For 9 crystals that contain tungsten, the bulk modulus, Young's modulus, maximum zone-centre phonon frequency without LO shift and mean nearest-neighbour distance were calculated with PET-OMat-S using UPET and are given below.

<table>
<tr><th>crystal</th><th>structure</th><th>bulk modulus (GPa)</th><th>Young's modulus (GPa)</th><th>max. phonon at Γ, no LO shift (cm⁻¹)</th><th>mean nearest-neighbour distance (Å)</th></tr>
<tr><td>Ta2Nb2WC5</td><td>Imm2</td><td>315.27</td><td>425.1</td><td>630.96</td><td>2.21</td></tr>
<tr><td>NiWF6</td><td>R-3</td><td>23.67</td><td>47.5</td><td>623.62</td><td>2.02</td></tr>
<tr><td>Nb3Co6AgW3</td><td>Cm</td><td>208.55</td><td>246.2</td><td>372.53</td><td>2.49</td></tr>
<tr><td>Co3WSi8</td><td>Cmmm</td><td>152.35</td><td>84.2</td><td>372.23</td><td>2.34</td></tr>
<tr><td>Nb3Co6PtW3</td><td>Cm</td><td>224.91</td><td>266.7</td><td>353.85</td><td>2.50</td></tr>
<tr><td>Cr5W3</td><td>Cmm2</td><td>238.69</td><td>318.1</td><td>301.94</td><td>2.50</td></tr>
<tr><td>NiIrW2</td><td>Pmmm</td><td>282.06</td><td>303.1</td><td>233.99</td><td>2.66</td></tr>
<tr><td>Ru6W</td><td>I4/mmm</td><td>285.97</td><td>367.3</td><td>212.55</td><td>2.68</td></tr>
<tr><td>PtW</td><td>P4/nmm</td><td>251.93</td><td>230.1</td><td>197.15</td><td>2.74</td></tr>
</table>

As a tendency, the mean nearest-neighbour distance is smaller for the crystals with a higher maximum zone-centre phonon frequency without LO shift. The tendency fails for Ta2Nb2WC5 and NiWF6. Although Ta2Nb2WC5 has the higher maximum zone-centre phonon frequency without LO shift, 630.96 cm⁻¹ against 623.62 cm⁻¹, its mean nearest-neighbour distance of 2.21 Å is larger than the 2.02 Å of NiWF6. The largest mean nearest-neighbour distance belongs to PtW (2.74 Å). The smallest belongs to NiWF6 (2.02 Å).